**Crystals of space group P-43m that contain tin: formation energy and lattice parameter a**

In this table, 10 crystals of space group P-43m that contain tin appear with their formation energy and lattice parameter a. None of the numbers were measured. All were calculated with PET-OMat-S in UPET 0.3.1.

```
crystal      formation energy (eV/atom)  a (Å)
Sn5C3                             0.919  5.514
Cu4SnN4                           0.699  4.781
HfSn3C4                           0.541  5.090
SiSn7                             0.066  6.509
SiGe4Sn3                          0.061  6.059
Cu7Ag4AuSn4                       0.044  6.434
Ge3Sn5                            0.042  6.330
Hf3SnC4                          −0.027  5.063
V4Co4SiSn3                       −0.204  5.707
V4Co4Si3Sn                       −0.404  5.519
```

At the top end of the lattice parameter a range stands SiSn7 with 6.509 Å. The bottom end is Cu4SnN4 with 4.781 Å. Sorting the entries by lattice parameter a does not put them in any recognisable order of formation energy. Of the entries, 3 contain carbon. Their mean lattice parameter a is 5.222 Å, while the remaining crystals average 5.906 Å.